**Crystals that contain nickel: calculated mean nearest-neighbour distance, density and Debye temperature**

Listed below are 8 crystals that contain nickel together with their mean nearest-neighbour distance, density and Debye temperature, as calculated with PBEsol in the unnamed plane-wave code. The mean atomic mass is included for reference. It comes from the formula, not from the calculations.

```
crystal              mean atomic mass (u)  mean nearest-neighbour distance (Å)  density (g/cm³)  elastic Debye temperature (K)
InNiSn (I4/mmm)                      97.4                                 2.69             8.48                            274
AlNi4Ge3 (Im-3m)                     60.0                                 2.51             8.15                            290
NiSe2 (Pa-3)                         72.2                                 2.41             7.26                            340
Zn2NiCu (Pmmm)                       63.2                                 2.52             8.84                            357
TiNiWMo (F-43m)                      96.6                                 2.65            11.25                            358
NiPt3Si4 (Pm)                        94.5                                 2.37            11.10                            373
Ti4Ni3PtGe4 (P-43m)                  71.1                                 2.45             7.72                            436
TiZnNi3SiO8 (R3m)                    31.8                                 1.83             5.40                            554
```

On the whole, the Debye temperature is lower in crystals whose mean nearest-neighbour distance is larger, although not in every case. The tendency breaks down for TiNiWMo and AlNi4Ge3: TiNiWMo has the larger mean nearest-neighbour distance of the two (2.65 Å against 2.51 Å), yet its Debye temperature (358 K) is higher than that of AlNi4Ge3 (290 K).

If we separate out the 3 crystals that contain titanium, their mean Debye temperature comes to 449 K, while the rest average 327 K. In this set, no crystal exceeds TiZnNi3SiO8 in Debye temperature (554 K), and none falls below InNiSn (274 K).